Using UPET 0.3.1 at the PET-OMat-S level, we calculated the elastic constant C11 and Debye temperature of 16 crystals that contain silicon. The results are tabulated below.

| crystal | structure | C11 (GPa) | elastic Debye temperature (K) |
|---|---|---|---|
| VCoNiSi3 | R3m | 258 | 508.14 |
| Ti12Si4BC | P-62m | 275 | 616.31 |
| CoIr2Si6 | P-3m1 | 227 | 330.87 |
| Nb3Si | Pm-3n | 236 | 361.82 |
| Si4GeC | P3m1 | 153 | 538.47 |
| CoPd3Si2Ge2 | P4mm | 256 | 344.09 |
| NiPtSi | I-4m2 | 248 | 265.87 |
| VSi2BiO8 | I-4m2 | 268 | 552.68 |
| CoNiPtSi6 | I4mm | 218 | 358.12 |
| Mg2SiGeO6 | R3 | 372 | 768.16 |
| AlFe6Si | R-3m | 313 | 479.67 |
| MnPdSi | P-62m | 189 | 353.33 |
| SiSnC2 | I-42d | 276 | 662.31 |
| AuSi | NiAs type | 115 | 118.68 |
| Co6NiPdSi8 | R3 | 338 | 548.05 |
| HfSiS | P4/nmm | 270 | 442.53 |

As a rule, though not in every case, the Debye temperature is higher where the elastic constant C11 is higher. CoPd3Si2Ge2 and Si4GeC go against this tendency. CoPd3Si2Ge2 has the higher elastic constant C11 (256 GPa against 153 GPa), yet its Debye temperature is lower (344.09 K against 538.47 K). AlFe6Si and VSi2BiO8 provide a further counter-example. The elastic constant C11 is higher for AlFe6Si than for VSi2BiO8, at 313 GPa and 268 GPa respectively, whereas the Debye temperature of AlFe6Si (479.67 K) is lower than that of VSi2BiO8 (552.68 K). The mean Debye temperature is 605.70 K among the 3 crystals that contain carbon and 417.85 K among the rest.